What follows are 12 point defects in crystals that contain arsenic with their distance to the site's neighbours and change in volume per atom. Every value comes from our own SevenNet-l3i5 calculations in SevenNet 0.13.0.

| crystal | crystal structure | defect | mean distance to neighbours (Å) | change in volume (%) |
|---|---|---|---|---|
| CuAsS | Pnma | Ag-doped, cell of 24 atoms | 2.5392 | 2.592 |
| Ca2AuAs | Immm | 6.25% Na, −3% biaxial strain in the (110) plane | 3.2957 | -0.394 |
| NaFeAs | P4/nmm | 25% Cu | 2.4616 | 2.684 |
| InAs | zinc blende | 12.5% Mn | 2.5103 | -3.704 |
| Al3AsN2 | Imm2 | S-doped, cell of 30 atoms | 2.3890 | -0.451 |
| AlInAs2 | P-4m2 | Pb-doped, cell of 32 atoms | 2.7908 | 0.913 |
| In4SbAs3 | P-43m | 12.5% Cd | 2.6911 | -0.630 |
| Ga2AsP | P-4m2 | 25% Hg | 2.6019 | 6.202 |
| BaPd2As2 | P4/mmm | 16.7% K | 3.6578 | 0.573 |
| Cu2As | P4/nmm | 25% P | 2.5609 | -2.328 |
| Nb3As | Pm-3n | 12.5% Ge | 2.8876 | 0.082 |
| AlB3As2P2 | R3m | Ge-doped, cell of 32 atoms | 2.1075 | 0.002 |

As far as this table goes, the change in volume per atom and the distance to the site's neighbours are not related in any obvious way. The change in volume per atom ranges from -3.704 % for InAs with 12.5% Mn up to 6.202 % for Ga2AsP with 25% Hg.